In VASP, with LAK, the band gaps were calculated for 10 crystals of space group C2, and the table reports the results. All calculations start from structures previously relaxed with PBEsol. Mean atomic masses in the table follow directly from the formulas and are not results of the calculations. It remains open from calculations of this kind whether all these crystals can be made, since some exist only on paper.

| crystal | mean atomic mass (u) | band gap (eV) |
|---|---|---|
| Li6HS2Cl | 14.22 | 3.97 |
| Li4YVO6 | 21.97 | 2.33 |
| Li4YNbO6 | 25.46 | 4.15 |
| Si6GeSnO16 | 25.66 | 4.64 |
| ScInSi2O7 | 29.81 | 4.44 |
| TiGe2O6 | 32.12 | 4.86 |
| Si5Ge2C3 | 32.17 | 1.02 |
| Li4YTaO6 | 32.80 | 4.77 |
| LaYTaNbO8 | 52.47 | 4.22 |
| TiTaSi2Ge2 | 71.71 | 0.00 |

Across this set, the band gap does not follow the mean atomic mass in any clear way. Consider TiGe2O6 and Si5Ge2C3: the mean atomic masses are nearly equal, 32.12 u and 32.17 u, but the band gaps are 4.86 eV and 1.02 eV. Averaged over the 7 crystals that contain oxygen, the band gap comes to 4.20 eV. For the others the mean is 1.66 eV.